Distance to the site's neighbours and maximum gap near the Fermi level of point defects in crystals that contain zirconium, computed values

The table below lists the distance to the site's neighbours and maximum gap near the Fermi level of 13 point defects in crystals that contain zirconium, all calculated with PBEsol in GPAW 26.7.0.

```
crystal	crystal structure	defect	mean distance to neighbours (Å)	max. gap near the Fermi level (eV)
ZrHfTiSe6	–	Bi-doped, sheet, cell of 36 atoms	2.866	0.223
ZrSe2	Pca2_1	Y-doped, cell of 24 atoms	2.846	0.559
ZrPtSe2S2	–	12.5% Cl, sheet	2.768	0.468
ZrPtSi	half-Heusler	Ge-doped, cell of 24 atoms	2.660	1.338
ZrSn2S6	–	5.56% P, sheet	2.646	0.432
ZrPtGe	half-Heusler	Ir-doped, cell of 24 atoms	2.630	1.236
Zr3HfS8	Pm	Ta-doped, cell of 24 atoms	2.526	0.737
ZrHfO4	P2_1/m	12.5% F	2.223	3.544
ZrTi3O8	C222	In-doped, cell of 36 atoms	2.149	2.105
ZrSiC2	P6_3mc	Hf-doped, +1% biaxial strain in the (0001) plane, cell of 32 atoms	2.135	0.858
MgZrTiO5	Amm2	10% N	2.099	1.643
ZrHfTiGeO8	Pm	12.5% N	2.068	0.804
ZrO2	P4_2/nmc	Nb-doped, cell of 24 atoms	1.993	3.459
```

The distance to the site's neighbours ranges from 1.993 Å for Nb-doped ZrO2 up to 2.866 Å for Bi-doped ZrHfTiSe6. There is a general tendency for the maximum gap near the Fermi level to be smaller in crystals whose distance to the site's neighbours is larger. This is not without exceptions. ZrHfO4 with 12.5% F, whose distance to the site's neighbours of 2.223 Å is larger than that of ZrHfTiGeO8 with 12.5% N (2.068 Å), has a maximum gap near the Fermi level of 3.544 eV, which is larger than the 0.804 eV of ZrHfTiGeO8 with 12.5% N. Averaged over the 5 entries that contain oxygen, the distance to the site's neighbours is 2.106 Å, compared with 2.635 Å for the rest.